Crystals that contain phosphorus, calculated densities of states near the Fermi level

Listed: 10 crystals that contain phosphorus, with their densities of states near the Fermi level from r2SCAN calculations in the unnamed plane-wave code. Structures: relaxed with rVV10 before these calculations. No calculation is needed for the mean atomic mass, which follows from the formula.

```
crystal            DOS within 0.2 eV of the Fermi level (states/eV per atom)  mean atomic mass (u)
LuSnPBr (R3m)                                                          0.523                   101
CrPS3 (C2/m)                                                           0.351                    36
Al2InP3 (P3m1)                                                         0.333                    44
Au2Bi2PNCl2 (R3m)                                                      0.309                   116
Mn2SbPSe6 (R3)                                                         0.291                    74
AlBP2 (P3m1)                                                           0.274                    25
AlAs2P (P-3m1)                                                         0.219                    52
AlBPN (P3m1)                                                           0.197                    21
Al2PN (P-3m1)                                                          0.197                    25
B2PN (P-3m1)                                                           0.092                    17
```

- Density of states near the Fermi level and mean atomic mass mostly rise together: a higher density of states near the Fermi level usually means a higher mean atomic mass.
- CrPS3 and Mn2SbPSe6 go against this. CrPS3 has the higher density of states near the Fermi level (0.351 states/eV per atom against 0.291 states/eV per atom), yet its mean atomic mass is lower: 36 u against 74 u.
- For the 4 crystals that contain nitrogen, the density of states near the Fermi level averages 0.199 states/eV per atom. For the remaining crystals it averages 0.332 states/eV per atom.